Mean nearest-neighbour distance and band gap: films that contain gallium

This table holds calculated mean nearest-neighbour distance and band gap for 10 films that contain gallium. The method is LDA, and the program is VASP 6.6.1.

```
crystal               crystal structure                     film  mean nearest-neighbour distance (Å)  band gap (eV)
Al4GaCu(001)                          –  13 Å, Ga at the surface                                 2.63          0.000
GaSb(110)                             –   9 Å, Sb at the surface                                 2.61          0.442
GaTlSe2(100)                     I4/mcm                   11.7 Å                                 2.60          0.484
Al2Ga2In2As5P(11-20)                  –    8 Å, P at the surface                                 2.43          1.040
Al3GaAsP3(11-20)                    R3m                    9.7 Å                                 2.34          0.815
Mn3Ga(0001)                    P6_3/mmc                    4.0 Å                                 2.34          0.000
Li3AlGa2O6(100)                    C2/m                   12.9 Å                                 1.92          2.168
LiGaO2(11-20)                      R-3m                    4.3 Å                                 1.88          1.989
GaAlN2(11-20)                      P3m1                    9.4 Å                                 1.85          2.400
AlGaO3(100)                        C2/m                   11.5 Å                                 1.83          3.254
```

The mean nearest-neighbour distance ranges from 1.83 Å for AlGaO3(100) up to 2.63 Å for Al4GaCu(001). Crystals with a larger mean nearest-neighbour distance mostly have a smaller band gap. Mn3Ga(0001) and GaTlSe2(100) are one counterexample. The mean nearest-neighbour distance of GaTlSe2(100) (2.60 Å) is larger than that of Mn3Ga(0001) (2.34 Å), but the band gap of GaTlSe2(100) (0.484 eV) is larger than that of Mn3Ga(0001) (0.000 eV).